# Computed substitution energy, change in volume per atom and distance to the site's neighbours for a set of boron-doped crystals that contain carbon

The following table gives the substitution energy, change in volume per atom and distance to the site's neighbours of 10 boron-doped crystals that contain carbon, as calculated in the unnamed plane-wave code with r2SCAN.

| crystal | crystal structure | defect | substitution energy (eV) | change in volume (%) | mean distance to neighbours (Å) |
|---|---|---|---|---|---|
| SnC | P3m1 | B-doped, cell of 24 atoms | -1.3 | 0.859 | 1.59 |
| VSiC2 | P3m1 | B-doped, cell of 32 atoms | 1.9 | -2.116 | 1.77 |
| NbSi5C6 | P3m1 | B-doped, cell of 48 atoms | 2.0 | 0.951 | 1.93 |
| NbSi3C4 | P3m1 | B-doped, cell of 32 atoms | 0.9 | 0.570 | 2.07 |
| Ti3WC2 | Ima2 | B-doped, cell of 24 atoms | 0.7 | 1.007 | 2.16 |
| TaCr3CN3 | P3m1 | B-doped, cell of 32 atoms | 0.7 | 0.554 | 2.18 |
| Zr2W2C3 | R3m | B-doped, cell of 28 atoms | 0.1 | 0.630 | 2.28 |
| Hf2CN | C2/m | B-doped, cell of 32 atoms | 0.9 | 0.704 | 2.31 |
| Hf2TiC3 | I4/mmm | B-doped, cell of 30 atoms | 1.5 | 0.705 | 2.32 |
| ZrHfC2 | R-3m | B-doped, cell of 28 atoms | 1.4 | 0.735 | 2.38 |

In this table, the substitution energy and the distance to the site's neighbours show no clear relation to each other. The 3 crystals that contain silicon have a mean substitution energy of 1.6 eV. For the others, the mean is 0.6 eV.

Defect energies are for neutral defects, with atoms exchanged with the pure elements.